Films that contain carbon and their calculated mean nearest-neighbour distance and surface energy

Listed below are the mean nearest-neighbour distance and surface energy of 9 films that contain carbon. The values were calculated with the unnamed plane-wave code at the PBEsol level.

<table>
<tr><th>crystal</th><th>crystal structure</th><th>film</th><th>mean nearest-neighbour distance (Å)</th><th>surface energy (J/m²)</th></tr>
<tr><td>Na5LiC6(010)</td><td>Imm2</td><td>6.1 Å</td><td>1.8636</td><td>0.4</td></tr>
<tr><td>Si3GeSn2C4(11-20)</td><td>R3m</td><td>3.4 Å</td><td>1.9257</td><td>1.1</td></tr>
<tr><td>Si3C(11-20)</td><td>R3m</td><td>8.2 Å</td><td>1.9949</td><td>1.0</td></tr>
<tr><td>Si5Ge3C2(010)</td><td>Cm</td><td>3.5 Å</td><td>2.0271</td><td>0.8</td></tr>
<tr><td>NbC(110)</td><td>rock salt</td><td>7.9 Å</td><td>2.1425</td><td>3.4</td></tr>
<tr><td>Ti2GaC(11-20)</td><td>P6_3/mmc</td><td>6.1 Å</td><td>2.1731</td><td>2.6</td></tr>
<tr><td>Si9C(11-20)</td><td>R3m</td><td>7.4 Å</td><td>2.1818</td><td>1.2</td></tr>
<tr><td>Mo3P2C(10-10)</td><td>R32</td><td>9.4 Å</td><td>2.2417</td><td>2.5</td></tr>
<tr><td>Hf6Al2CN(110)</td><td>C2/m</td><td>9.5 Å</td><td>2.3033</td><td>2.5</td></tr>
</table>

- The highest surface energy is found for NbC(110) (3.4 J/m²), the lowest for Na5LiC6(010) (0.4 J/m²).
- In most cases, the surface energy is higher where the mean nearest-neighbour distance is larger.
- One counterexample is found in Mo3P2C(10-10), whose mean nearest-neighbour distance is larger than that of NbC(110) (2.2417 Å against 2.1425 Å) while its surface energy is lower (2.5 J/m² against 3.4 J/m²).
- Si5Ge3C2(010) and Si3GeSn2C4(11-20) do not follow the tendency either. With 2.0271 Å against 1.9257 Å, the mean nearest-neighbour distance of Si5Ge3C2(010) is larger, but its surface energy is lower (0.8 J/m² against 1.1 J/m²).